## Maximum gap near the Fermi level, defect formation energy and maximum shift of a host atom computed for copper interstitials

The table below lists the maximum gap near the Fermi level, defect formation energy and maximum shift of a host atom of 12 copper interstitials, calculated with PBEsol in the unnamed code.

| crystal | crystal structure | defect | max. gap near the Fermi level (eV) | defect formation energy (eV) | max. shift of a host atom (Å) |
|---|---|---|---|---|---|
| GaInO3 | Cm | Cu interstitial, cell of 31 atoms | 0.402 | 2.32 | 1.7 |
| Sc2TiSiO7 | Cm | Cu interstitial, cell of 34 atoms | 2.178 | 3.30 | 0.9 |
| ZnCdO2 | Pmn2_1 | Cu interstitial, cell of 33 atoms | 0.227 | 1.73 | 0.8 |
| Y2ScInN4 | C2/m | Cu interstitial, cell of 33 atoms | 0.874 | 3.68 | 0.5 |
| ZnO | P4_2/mnm | Cu interstitial, cell of 33 atoms | 0.610 | 2.40 | 0.5 |
| ScInO3 | R3c | Cu interstitial, cell of 41 atoms | 1.328 | 3.76 | 0.3 |
| Si4SnC5 | Cm | Cu interstitial, cell of 31 atoms | 1.176 | 4.54 | 0.2 |
| AlPO4 | I-4 | Cu interstitial, −1.5% biaxial strain in the (001) plane, cell of 49 atoms | 1.204 | 4.11 | 0.2 |
| CaMo2PbO8 | I-4 | Cu interstitial, cell of 25 atoms | 1.515 | 3.13 | 0.2 |
| ZnCu2GeS4 | I-42m | Cu interstitial, cell of 33 atoms | 0.208 | 1.88 | 0.1 |
| LaOF | R-3m | Cu interstitial, cell of 25 atoms | 1.896 | 4.24 | 0.1 |
| Al4Ga3AsP6 | R3m | Cu interstitial, cell of 57 atoms | 0.642 | 1.58 | 0.1 |

Of all entries, the Cu interstitial in Sc2TiSiO7 has the largest maximum gap near the Fermi level (2.178 eV) and the Cu interstitial in ZnCu2GeS4 the smallest (0.208 eV). A larger maximum gap near the Fermi level mostly goes with a higher defect formation energy in this table. The trend does not hold for every pair. The Cu interstitial in Sc2TiSiO7 has the larger maximum gap near the Fermi level (2.178 eV against 1.176 eV), yet its defect formation energy is lower than that of the Cu interstitial in Si4SnC5 (3.30 eV against 4.54 eV). For the 3 entries that contain zinc, the maximum gap near the Fermi level averages 0.348 eV. For all other entries it averages 1.246 eV. All defects are taken as neutral. Their energies are given for exchange of atoms with the pure elements.